**Table of mean nearest-neighbour distance and density for crystals that contain aluminium**

Below are 13 crystals that contain aluminium with their mean nearest-neighbour distance and density. The values come from SevenNet-l3i5 calculations run in SevenNet 0.13.0. The mean atomic mass is not a calculated result. It follows from the chemical formula.

```
crystal     structure  mean nearest-neighbour distance (Å)  density (g/cm³)  mean atomic mass (u)
AlPt            P2_13                                 2.62             12.4                111.03
AlGa3Sb4           Pc                                 2.68              5.1                 90.40
Al2Os          I4/mmm                                 2.62              9.6                 81.40
TaAlO4           Pnc2                                 1.91              7.2                 45.32
NaAlGe         P4/nmm                                 2.80              3.1                 40.87
Al2AsP          P-4m2                                 2.41              3.0                 39.96
La2YAl3O9        Cmmm                                 2.04              6.1                 39.44
AlGa2N3            R3                                 1.93              5.1                 34.74
ScAl2InN4        P2/m                                 2.11              5.4                 33.72
Sc2Al2InN5       C2/m                                 2.10              5.1                 32.87
YSc2AlN4           Cm                                 2.16              4.6                 32.73
V3Al3N8           P-6                                 1.80              3.2                 24.70
AlPO4          P3_221                                 1.57              2.4                 20.33
```

Among these crystals, NaAlGe has the largest mean nearest-neighbour distance (2.80 Å) and AlPO4 the smallest mean nearest-neighbour distance (1.57 Å). As a rule here, the mean nearest-neighbour distance is larger in crystals whose mean atomic mass is higher. Compare TaAlO4 with YSc2AlN4. With 45.32 u against 32.73 u, TaAlO4 has the higher mean atomic mass. Its mean nearest-neighbour distance, however, is smaller, at 1.91 Å against 2.16 Å.